## Density of states near the Fermi level, density and volume per atom across crystals that contain tellurium

For 8 crystals that contain tellurium, I give the density of states near the Fermi level, density and volume per atom below. These are calculated values, obtained with rev-vdW-DF2 as implemented in VASP 6.6.1.

```
crystal            DOS within 0.2 eV of the Fermi level (states/eV per atom)  density (g/cm³)  volume per atom (Å³)
NiPt3Te4 (R3m)                                                          0.49             10.7                  22.3
ReTeS (R3m)                                                             0.79              9.3                  20.7
FeTe2 (Pnnm)                                                            0.13              8.2                  21.1
ReSnTe2S2 (P-6m2)                                                       0.54              7.3                  23.7
FeNiTeSe (Pmm2)                                                         0.80              6.8                  19.5
TiSn2Te6 (C2/m)                                                         0.63              6.4                  30.3
Ga4Te3Se3 (C2/m)                                                        0.32              6.1                  24.4
Sc2SnTe4 (R3m)                                                          0.22              5.6                  30.4
```

NiPt3Te4 has the highest density here (10.7 g/cm³), while Sc2SnTe4 has the lowest (5.6 g/cm³). Crystals with a higher density mostly have a smaller volume per atom, though not in every case. NiPt3Te4 and FeNiTeSe do not fit the tendency. With 10.7 g/cm³ against 6.8 g/cm³, NiPt3Te4 has the higher density, while its volume per atom of 22.3 Å³ is larger than the 19.5 Å³ of FeNiTeSe. Density follows from mean atomic mass divided by volume per atom. For NiPt3Te4 the mass, 144.29 u, exceeds that of FeNiTeSe, 80.28 u, by more than its volume per atom exceeds that of FeNiTeSe, so NiPt3Te4 ends up the denser crystal.